# Films with (10-10) faces: work function and mean nearest-neighbour distance from calculation

Each of the 15 films with (10-10) faces in this table has its work function and mean nearest-neighbour distance from an LDA calculation run in GPAW.

| crystal | crystal structure | film | work function (eV) | mean nearest-neighbour distance (Å) |
|---|---|---|---|---|
| CuO(10-10) | wurtzite | 10.8 Å | 6.07 | 1.8617 |
| CoPd(10-10) | P-3m1 | 6.8 Å | 5.37 | 2.4357 |
| NiSe(10-10) | NiAs type | 12.5 Å | 5.25 | 2.4077 |
| LiFeS2(10-10) | P-3m1 | 8.7 Å | 5.16 | 2.2525 |
| MoP(10-10) | – | 8 Å, P at the surface | 5.01 | 2.3597 |
| Mo3AsP2(10-10) | – | 8 Å, As at the surface | 4.90 | 2.3769 |
| MnPdGe(10-10) | P-62m | 10.0 Å | 4.83 | 2.5039 |
| TiWC2(10-10) | R-3m | 4.4 Å | 4.76 | 1.9749 |
| Ta2NbC3(10-10) | P-3m1 | 10.8 Å | 4.45 | 2.0962 |
| Nb2GaC(10-10) | P6_3/mmc | 13.4 Å | 4.31 | 2.2793 |
| NbSiC2(10-10) | P6_3mc | 5.5 Å | 4.22 | 1.8695 |
| ScRuGe(10-10) | P-62m | 5.9 Å | 4.10 | 2.5205 |
| ZrN(10-10) | NiAs type | 10.9 Å | 3.60 | 2.2129 |
| RbC8(10-10) | P6/mmm | 8.5 Å | 3.29 | 1.5798 |
| YMgGa(10-10) | P-62m | 6.2 Å | 3.24 | 2.7689 |

Of all the crystals listed, CuO(10-10) has the largest work function (6.07 eV) and YMgGa(10-10) the smallest work function (3.24 eV). Set against each other, the work functions and mean nearest-neighbour distances of these crystals scatter without a clear pattern. A close match in work function does not guarantee one in mean nearest-neighbour distance. MnPdGe(10-10) (4.83 eV) and TiWC2(10-10) (4.76 eV) show this, with mean nearest-neighbour distances of 2.5039 Å and 1.9749 Å.